7 crystals that contain tellurium, each with its density of states near the Fermi level and net spin moment per atom. The numbers come from my PBEsol calculations in VASP 6.6.1. The geometries come from an earlier PBE relaxation.

| crystal | structure | DOS within 0.2 eV of the Fermi level (states/eV per atom) | net moment per atom (μB) |
|---|---|---|---|
| Cr2Te3 | R-3 | 0.3 | 1.212 |
| VTeO | Cmmm | 0.8 | 0.464 |
| CrNiTe2 | P-3m1 | 0.7 | 0.680 |
| CrTe | NiAs type | 0.6 | 1.914 |
| NaLiMn2Te4 | Pm | 0.5 | 1.008 |
| Cr3Te4 | C2/m | 0.4 | 1.429 |
| TiCrTe2 | P-3m1 | 0.6 | 0.972 |

The density of states near the Fermi level is highest for VTeO, with 0.8 states/eV per atom, and lowest for Cr2Te3, with 0.3 states/eV per atom. Where the density of states near the Fermi level is higher, the net spin moment per atom is mostly smaller. CrTe and Cr2Te3 go against this. CrTe has the higher density of states near the Fermi level (0.6 states/eV per atom against 0.3 states/eV per atom), yet its net spin moment per atom is larger: 1.914 μB against 1.212 μB.